**Survey of distance to the site's neighbours and change in volume per atom in point defects in crystals that contain tin**

This table brings together the distance to the site's neighbours and change in volume per atom of 15 point defects in crystals that contain tin. The numbers come from calculations with r2SCAN in GPAW 26.7.0.

| crystal | crystal structure | defect | mean distance to neighbours (Å) | change in volume (%) |
|---|---|---|---|---|
| Si3Ge4Sn | Cm | 25% C | 2.1288 | -14.2 |
| Si5Sn3 | Pm | 10% B | 2.2406 | -5.4 |
| Li2AgSn | F-43m | Pd-doped, cell of 32 atoms | 2.7698 | -1.2 |
| Rb2Sn2O3 | R-3m | 25% Bi | 2.1354 | -1.2 |
| SiGeSn | Pmm2 | 25% In | 2.7506 | -0.3 |
| Si5Sn | P3m1 | Bi-doped, cell of 24 atoms | 2.6441 | 0.4 |
| Si2Ge3Sn | Pmn2_1 | Al-doped, cell of 24 atoms | 2.4669 | 0.9 |
| YAuSn | P6_3mc | 25% Cd | 2.9859 | 1.1 |
| Ti2HgSn | Pmmm | 25% Bi | 3.0283 | 1.6 |
| Sn3N4 | Fd-3m | Ce-doped, cell of 28 atoms | 2.3197 | 2.7 |
| GeSn3O8 | Pmmm | F-doped, cell of 24 atoms | 2.1662 | 3.1 |
| SnC | P6_3mc | 25% B | 2.2590 | 3.4 |
| SiGeSn2 | R3m | 25% Sb | 2.7724 | 3.9 |
| Si3SnO8 | Cmmm | Ag-doped, cell of 24 atoms | 2.0297 | 7.5 |
| TiSn3Se4S4 | Cm | 25% P | 2.3079 | 12.6 |

The distance to the site's neighbours does not follow the change in volume per atom in any obvious way here. The mean distance to the site's neighbours is 2.1104 Å among the 3 crystals that contain oxygen and 2.5562 Å among the rest. The largest distance to the site's neighbours belongs to Ti2HgSn with 25% Bi and the smallest distance to the site's neighbours to Ag-doped Si3SnO8, with 3.0283 Å and 2.0297 Å respectively.